# Overview of the band gap, ionisation energy and electron affinity of films that contain oxygen

I computed the band gap, ionisation energy and electron affinity of 7 films that contain oxygen at the HSE06+D3(BJ) level with VASP, and the table below summarizes the values. All calculations used structures that had previously been relaxed with PBE.

```
crystal            crystal structure    film  band gap (eV)  ionisation energy (eV)  electron affinity (eV)
Al2O3(100)                      C2/m  17.4 Å          5.938                     8.1                   2.193
LaBO3(010)                    P2_1/m   7.7 Å          5.315                     7.3                   2.005
MgO(001)                   rock salt  17.0 Å          4.962                     6.4                   1.419
K2Si2Pb2O7(10-10)                P-3   9.9 Å          4.208                     5.3                   1.127
MgZnO2(11-20)                   P3m1   9.9 Å          3.669                     6.9                   3.228
Mg3ZnO4(010)                    C2/m   7.6 Å          2.740                     5.6                   2.908
MgPbO2(100)                   P4/nmm   9.6 Å          2.346                     5.7                   3.340
```

Crystals with a higher ionisation energy tend to have a larger band gap as well, although the trend is not without exceptions. The tendency does not hold for MgPbO2(100) and K2Si2Pb2O7(10-10). The ionisation energy of MgPbO2(100) is higher (5.7 eV, against 5.3 eV for K2Si2Pb2O7(10-10)). Its band gap is smaller (2.346 eV, against 4.208 eV). The 4 crystals that contain magnesium have a mean band gap of 3.429 eV, compared with 5.154 eV for the others.